Results for crystals that contain oxygen: band gap, volume per atom and maximum atomic spin moment

Listed below are 6 crystals that contain oxygen with their band gap, volume per atom and maximum atomic spin moment. All values were calculated with rSCAN, using VASP.

```
crystal                    band gap (eV)  volume per atom (Å³)  max. spin moment of an atom (μB)
Gd2O3 (P-3m1)                        4.1                 14.14                               6.8
Li2AlFeO4 (Pmn2_1)                   2.5                 10.40                               4.0
V2Si2O7 (Fd-3m)                      1.5                  8.57                               1.9
FeSbO3 (P4mm)                        1.0                 12.83                               4.0
VSnO4 (Pnc2)                         0.2                 10.81                               1.0
SrCoO3 (cubic perovskite)            0.0                 10.91                               2.1
```

The maximum atomic spin moment and the band gap broadly rise together in this table. FeSbO3 and V2Si2O7 are an exception. The maximum atomic spin moment of FeSbO3, 4.0 μB, exceeds that of V2Si2O7, 1.9 μB, yet the band gap of FeSbO3 is smaller: 1.0 eV against 1.5 eV.